## The density, Young's modulus and volume per atom of crystals of space group Pm

For 9 crystals of space group Pm, the density, Young's modulus and volume per atom were calculated with SevenNet-0+D3(BJ), using SevenNet. The table collects the results.

\begin{tabular}{lrrr}
\hline
crystal & density (g/cm³) & Young's modulus (GPa) & volume per atom (Å³) \\
\hline
MgHg3O4 & 8.79 & 30 & 16.3 \\
CdHg5Se5S & 7.43 & 22 & 28.7 \\
Mo2TeSeS2 & 6.40 & 44 & 20.0 \\
Bi4S4ICl3 & 6.28 & 22 & 26.4 \\
Zr3HfSe6S2 & 5.81 & 48 & 23.6 \\
Sb4SeS3I4 & 5.48 & 23 & 29.5 \\
GaIn3Se4 & 5.34 & 34 & 28.4 \\
ZrHfSn2S8 & 4.84 & 53 & 21.8 \\
Ga8As3P5 & 4.61 & 78 & 21.1 \\
\hline
\end{tabular}

In general, the density is lower where the Young's modulus is higher, though not in every case. Mo2TeSeS2 and Sb4SeS3I4 go against the tendency. With 44 GPa against 23 GPa, the Young's modulus of Mo2TeSeS2 is higher, while its density, 6.40 g/cm³, is higher than that of Sb4SeS3I4, 5.48 g/cm³.